Crystals that contain hafnium: calculated minimum optical phonon frequency, shear modulus and density

For 12 crystals that contain hafnium, the table gives the minimum optical phonon frequency, shear modulus and density. These values come from calculations with PET-MAD-S 1.6+D3(BJ), carried out in UPET 0.3.1. The column for mean atomic mass is determined by the formula alone, not by the calculations.

```
crystal	structure	mean atomic mass (u)	min. optical phonon at Γ (cm⁻¹)	shear modulus (GPa)	density (g/cm³)
HfPtSe4	P2/m	115	-49	20	8.2
Hf4TiSe10	C2/m	103	-39	25	7.0
Hf3TiS8	P2/m	70	61	25	5.4
HfPtS4	C2/m	84	-32	25	6.7
Hf3TiSe8	C2/m	101	47	24	6.9
HfTiBr8	P2	87	34	8	4.7
Hf4PtSe2S8	Cm	88	40	22	6.6
Hf4SeS7	P3m1	85	14	23	6.2
Zr2HfSe3S3	P3m1	77	20	24	5.4
Hf3TiSe4S4	P3m1	86	13	21	6.2
Hf3Si3N8	R3	52	78	85	7.6
ZrHfSeS3	Pm	74	66	22	5.3
```

No crystal in the table exceeds Hf3Si3N8 in minimum optical phonon frequency, which reaches 78 cm⁻¹ there, and none falls below HfPtSe4, at -49 cm⁻¹. As a rule, though not a strict one, the crystals with a higher mean atomic mass are those with a lower minimum optical phonon frequency. The tendency does not always hold. For Hf3TiSe8 the mean atomic mass is 101 u, for HfPtS4 it is 84 u. The minimum optical phonon frequency of Hf3TiSe8 is 47 cm⁻¹, which is higher than the -32 cm⁻¹ of HfPtS4. The mean minimum optical phonon frequency is -14 cm⁻¹ for the 3 crystals that contain platinum and 33 cm⁻¹ for all the others. By mean atomic mass alone, Hf4TiSe10 (103 u) and Hf3TiSe8 (101 u) are hard to tell apart. Their minimum optical phonon frequencies, -39 cm⁻¹ and 47 cm⁻¹, are clearly different.

In this table, a negative phonon frequency should be read as an imaginary frequency, and an imaginary frequency tells us that the structure is not stable in this form.